**Computed values: Poisson's ratio, bulk modulus, shear modulus and transverse speed of sound of crystals of space group Pmma**

Below you will find 13 crystals of space group Pmma. Their Poisson's ratio, bulk modulus, shear modulus and transverse speed of sound were calculated with PET-OMAD-S, and UPET was the program used.

| crystal | Poisson's ratio | bulk modulus (GPa) | shear modulus (GPa) | transverse speed of sound (km/s) |
|---|---|---|---|---|
| OsRe | 0.28 | 361 | 189 | 2.9 |
| TaMoN2 | 0.28 | 327 | 167 | 3.7 |
| VPt | 0.29 | 248 | 120 | 2.8 |
| PtW | 0.29 | 307 | 147 | 2.7 |
| NbPt | 0.31 | 225 | 100 | 2.6 |
| PtRe | 0.31 | 321 | 141 | 2.6 |
| TaPt | 0.31 | 253 | 109 | 2.4 |
| SiSn | 0.31 | 58 | 25 | 2.3 |
| ScTi | 0.33 | 67 | 26 | 2.6 |
| MgCd | 0.36 | 49 | 15 | 1.7 |
| Ti2TaVMo2 | 0.36 | 171 | 52 | 2.4 |
| Se | 0.40 | 56 | 13 | 1.4 |
| CdAu | 0.40 | 109 | 24 | 1.3 |

The highest transverse speed of sound belongs to TaMoN2, at 3.7 km/s. At the other end sits CdAu, whose transverse speed of sound of 1.3 km/s is the lowest in the table. As a general pattern, the Poisson's ratio tends to be lower where the transverse speed of sound is higher. Some crystals may not follow it. Looking closely, ScTi and TaPt do not fit the pattern. The transverse speed of sound is 2.6 km/s for ScTi and 2.4 km/s for TaPt, while the Poisson's ratio is 0.33 for ScTi and 0.31 for TaPt, so the Poisson's ratio of ScTi is higher. A clear trend appears in VPt 2.8 km/s, NbPt 2.6 km/s, TaPt 2.4 km/s. Going down the group for the one element that changes, the transverse speed of sound goes down at every step.